I calculated the defect formation energy and maximum shift of a host atom for 11 lithium interstitials with SevenNet-0, using SevenNet, and put the results in the table below.

\begin{tabular}{lrrrr}
\hline
crystal & crystal structure & defect & defect formation energy (eV) & max. shift of a host atom (Å) \\
\hline
Sr2ZrHfO6 & C2/m & Li interstitial, cell of 31 atoms & 1.8 & 0.40 \\
Zr3HfO8 & Amm2 & Li interstitial, cell of 25 atoms & 1.0 & 0.29 \\
SrTiO3 & I4/mcm & Li interstitial, cell of 41 atoms & 0.8 & 0.36 \\
MgSiAs2 & R-3m & Li interstitial, cell of 53 atoms & 0.3 & 0.30 \\
SnSiO4 & Cmmm & Li interstitial, cell of 25 atoms & 0.0 & 0.21 \\
ScAl2InN4 & P3m1 & Li interstitial, cell of 33 atoms & -0.1 & 0.11 \\
SrCuO2 & Cmcm & Li interstitial, cell of 33 atoms & -1.1 & 0.16 \\
Mg2AlInP2O10 & P2\_1 & Li interstitial, cell of 33 atoms & -1.3 & 0.38 \\
GaCuSiSe4 & I-4 & Li interstitial, cell of 36 atoms & -1.7 & 0.17 \\
GaInCdSe4 & I-4 & Li interstitial, cell of 36 atoms & -2.0 & 0.16 \\
CO2 & P4\_12\_12 & Li interstitial, cell of 25 atoms & -3.2 & 0.11 \\
\hline
\end{tabular}

Going up in defect formation energy, the maximum shift of a host atom mostly goes up as well: a higher defect formation energy tends to come with a larger maximum shift of a host atom. One exception is the Li interstitial in Zr3HfO8 compared with the Li interstitial in Mg2AlInP2O10: the defect formation energy of the Li interstitial in Zr3HfO8 is higher (1.0 eV against -1.3 eV), but its maximum shift of a host atom is smaller, at 0.29 Å against 0.38 Å. The Li interstitial in ScAl2InN4 also goes against the trend when compared with the Li interstitial in GaCuSiSe4. Its defect formation energy is higher at -0.1 eV against -1.7 eV, while its maximum shift of a host atom is smaller at 0.11 Å against 0.17 Å.

Note on the defects: they are neutral, and the reference for added or removed atoms is the pure elements.